I calculated the band gap, electron affinity and surface energy of 8 films with (110) faces with PBE, running GPAW 26.7.0 with local orbitals, and set out the values in the table below.

```
crystal,crystal structure,film,band gap (eV),electron affinity (eV),surface energy (J/m²)
GeSe2(110),I-42d,12.8 Å,1.4,4.332,0.497
InAs(110),zinc blende,10.9 Å,0.6,4.106,0.493
Mg2Pb(110),antifluorite,4.9 Å,0.2,3.376,0.472
MgSnPb4S6(110),P2/m,10.8 Å,0.7,3.893,0.448
GePb(110),zinc blende,4.5 Å,0.4,3.861,0.436
In2Se3(110),Imm2,7.7 Å,1.5,4.216,0.339
AgIO4(110),I-42m,3.7 Å,1.3,5.569,0.251
SnPb3Te3Se(110),P4/mmm,9.7 Å,0.3,3.765,0.204
```

There is a tendency, though not a strict one, for the band gap to increase with the electron affinity. I note an exception in AgIO4(110) and In2Se3(110). Although AgIO4(110) has a larger electron affinity (5.569 eV) than In2Se3(110) (4.216 eV), its band gap of 1.3 eV is smaller than the 1.5 eV found for In2Se3(110). The band gap ranges from 0.2 eV for Mg2Pb(110) to 1.5 eV for In2Se3(110).